The table below lists the electron mean free path at 300 K, product of resistivity and mean free path and mean nearest-neighbour distance of 9 crystals that contain carbon, all calculated with r2SCAN in the unnamed code.

```
crystal  structure  electron mean free path at 300 K (nm)  resistivity × mean free path (×10⁻¹⁶ Ω m²)  mean nearest-neighbour distance (Å)
ZrTa2C3      P-3m1                                   5.18                                      10.566                                2.252
TaW2CN2       Amm2                                   4.30                                      12.809                                2.186
V2C      CdI2 type                                  11.16                                      22.125                                2.017
ZrTiC          R3m                                   5.35                                      14.051                                2.182
WMoSiC        P3m1                                   7.36                                      16.275                                2.287
Nb2AlC         R3m                                   9.06                                      13.234                                2.352
HfNbCN        P3m1                                  15.06                                      30.227                                2.236
V2GaC         R-3m                                   5.32                                      11.995                                2.185
Nb2C          Pnnm                                   8.06                                      15.975                                2.171
```

Knowing the product of resistivity and mean free path of a crystal in this table does not say much about its mean nearest-neighbour distance. Of the crystals in the table, Nb2AlC has the largest mean nearest-neighbour distance (2.352 Å) and V2C has the smallest mean nearest-neighbour distance (2.017 Å).